The calculations used PBEsol0 as implemented in VASP. They were carried out for 8 crystals that contain silicon. The table gives the resulting volume per atom and band gap. The column of mean atomic mass was not calculated. It is derived from each formula.

| crystal | structure | mean atomic mass (u) | volume per atom (Å³) | band gap (eV) |
|---|---|---|---|---|
| MgSiAs2 | I-42d | 51 | 22.9 | 2.328 |
| CaSiAs2 | I-42d | 55 | 23.4 | 2.109 |
| Be2SiSnAs4 | I-4 | 58 | 20.0 | 1.891 |
| Be2SiSnSb2As2 | P1 | 70 | 22.6 | 1.288 |
| Ga2CdSiAs4 | I-42m | 72 | 22.7 | 1.927 |
| GaInCdSiAs4 | I-4 | 78 | 23.9 | 1.801 |
| Be2SiSnSb4 | I-4 | 81 | 25.5 | 1.066 |
| In2CdSiAs4 | I-42m | 84 | 25.3 | 1.639 |

In most pairs of crystals, the one with the higher mean atomic mass has the smaller band gap. Compare GaInCdSiAs4 with Be2SiSnSb2As2. GaInCdSiAs4 has the higher mean atomic mass of the two, 78 u against 70 u. Its band gap is still larger, 1.801 eV against 1.288 eV. This pair is an exception.

Split the table into the 3 crystals that contain beryllium and the others. The mean band gap is 1.415 eV in the first group. It is 1.961 eV in the second. No crystal in the table exceeds the band gap of MgSiAs2, which is 2.328 eV. None falls below that of Be2SiSnSb4, which is 1.066 eV.